### Net spin moment per atom and degree of spin polarisation near the Fermi level of crystals that contain cobalt

The net spin moment per atom and degree of spin polarisation near the Fermi level given here for 7 crystals that contain cobalt are results of LDA calculations carried out with SIESTA. Prior to these calculations, the structures had been relaxed with PBE. The mean atomic mass is not a calculated result but follows from the formula.

| crystal | net moment per atom (μB) | mean atomic mass (u) | degree of spin polarisation (%) |
|---|---|---|---|
| MgCoGe2N4 (Cm) | 0.3 | 35.6 | 70.82 |
| Fe5Co2Ni3 (P4/mmm) | 1.8 | 57.3 | 58.49 |
| FeCoNi (I4mm) | 1.6 | 57.8 | 71.40 |
| GaInCo2Cu2 (P-6m2) | 0.3 | 71.6 | 42.05 |
| Fe5Co2Pd3 (P4/mmm) | 1.9 | 71.6 | 65.53 |
| MnCoNiPt (Pmmm) | 1.2 | 91.9 | 7.72 |
| InTlCo2Cu2 (P-6m2) | 0.4 | 94.0 | 46.02 |

A tendency is seen for the mean atomic mass to be lower in crystals whose degree of spin polarisation near the Fermi level is higher. This does not hold for FeCoNi and MgCoGe2N4. The degree of spin polarisation near the Fermi level of FeCoNi is higher, 71.40 % against 70.82 %, while its mean atomic mass is higher, 57.8 u against 35.6 u. The 3 crystals that contain iron have a mean degree of spin polarisation near the Fermi level of 65.14 %, the others one of 41.65 %. The degree of spin polarisation near the Fermi level ranges from 7.72 % for MnCoNiPt to 71.40 % for FeCoNi.